### Calculated bulk modulus, volume per atom, elastic constant C33 and minimum direct gap for crystals that contain sulfur

The table lists bulk modulus, volume per atom, elastic constant C33 and minimum direct gap for 13 crystals that contain sulfur, calculated with PBEsol in VASP.

| crystal | structure | bulk modulus (GPa) | volume per atom (Å³) | C33 (GPa) | minimum direct gap (eV) |
|---|---|---|---|---|---|
| CuAsS2 | P3m1 | 90 | 17.7 | 157 | 0.832 |
| ScAlGa2S6 | R3 | 92 | 18.4 | 146 | 1.603 |
| MgSiS3 | R-3 | 85 | 17.6 | 140 | 1.818 |
| ZnBeS2 | I-42d | 88 | 16.5 | 125 | 2.981 |
| Zn2AlCuS4 | I-42m | 84 | 18.7 | 114 | 1.710 |
| GaInCu2S4 | I-42m | 82 | 19.5 | 105 | 0.261 |
| CdS | wurtzite | 62 | 24.8 | 95 | 1.086 |
| ZnCd3S4 | P-4m2 | 65 | 23.3 | 83 | 1.157 |
| Mg2TeS | R3m | 44 | 27.5 | 76 | 1.377 |
| Mg3Hg2S5 | I-4m2 | 59 | 23.7 | 66 | 0.989 |
| Cd5TeSe2S2 | I-4m2 | 53 | 27.9 | 63 | 0.417 |
| GeSnSeS | R3m | 49 | 22.8 | 58 | 0.162 |
| Cd3Te2S | I-4m2 | 47 | 30.8 | 56 | 0.502 |

As a rule, though not without exceptions, the elastic constant C33 is higher for crystals whose bulk modulus is higher. The tendency does not hold for Cd5TeSe2S2 and Mg2TeS. Although the bulk modulus of Cd5TeSe2S2 is higher (53 GPa compared with 44 GPa), its elastic constant C33 of 63 GPa is lower than the 76 GPa of Mg2TeS. Separating the table into crystals that contain tellurium and those that do not gives mean bulk moduli of 48 GPa for the 3 in the first group and 76 GPa for the rest. Of all the entries, ScAlGa2S6 reaches the highest bulk modulus and Mg2TeS the lowest, with 92 GPa and 44 GPa respectively. It should be kept in mind that these calculations say nothing about whether each crystal can actually be made. Some of them are known only on paper.